### Computed values of band gap and effective electron mass for sheets that contain bromine

For 6 sheets that contain bromine, the band gap and effective electron mass were calculated with PBE, using FLEUR, and the results are collected in the following table. Prior to these calculations, each crystal structure was relaxed with PBEsol.

| crystal | band gap (eV) | electron mass (mₑ) |
|---|---|---|
| SnIBr | 2.19 | 0.3 |
| PbIBr | 2.73 | 0.3 |
| PbBr2 | 2.77 | 0.3 |
| CdPbBr4 | 3.02 | 0.5 |
| SrIBr | 4.49 | 0.7 |
| BaIBr | 4.52 | 0.9 |

If the crystals are compared pairwise, the one with the larger band gap mostly also has the larger effective electron mass.